Table of band gap, formation energy and density, calculated with optB88-vdW in CP2K 2026.2, covering 11 crystals of 5 elements. The mean atomic mass needs no calculation beyond the formula.

| crystal | structure | band gap (eV) | mean atomic mass (u) | formation energy (eV/atom) | density (g/cm³) |
|---|---|---|---|---|---|
| ScHfVW2Mo | Cm | 0.00 | 123 | -0.06 | 11.49 |
| TiTaVWC2 | Pm | 0.00 | 81 | -0.56 | 10.78 |
| Zr3NbWMoN6 | Cm | 0.00 | 61 | -1.17 | 8.69 |
| HfPt2TeSe3S2 | Cm | 0.00 | 111 | -0.73 | 7.76 |
| HfPt2TeSe2S3 | Cm | 0.00 | 106 | -0.77 | 7.55 |
| Bi3SbTeSe3S2 | Cm | 0.26 | 118 | -0.39 | 6.56 |
| HfTiBrN2Cl | Pm | 1.20 | 62 | -1.95 | 5.41 |
| ZrSiGe3SnN8 | Pm | 1.34 | 41 | -0.39 | 4.89 |
| CaYScTe2Se2 | P2/m | 0.65 | 84 | -1.73 | 4.71 |
| BaCSIN | P2_1/m | 3.44 | 64 | -1.14 | 3.99 |
| BaCSNCl | P2_1/m | 4.02 | 46 | -1.34 | 3.31 |

Where the density is higher, the band gap tends to be smaller. The trend fails for HfTiBrN2Cl and CaYScTe2Se2. Although the density of HfTiBrN2Cl is higher (5.41 g/cm³, against 4.71 g/cm³), its band gap is larger, at 1.20 eV against 0.65 eV.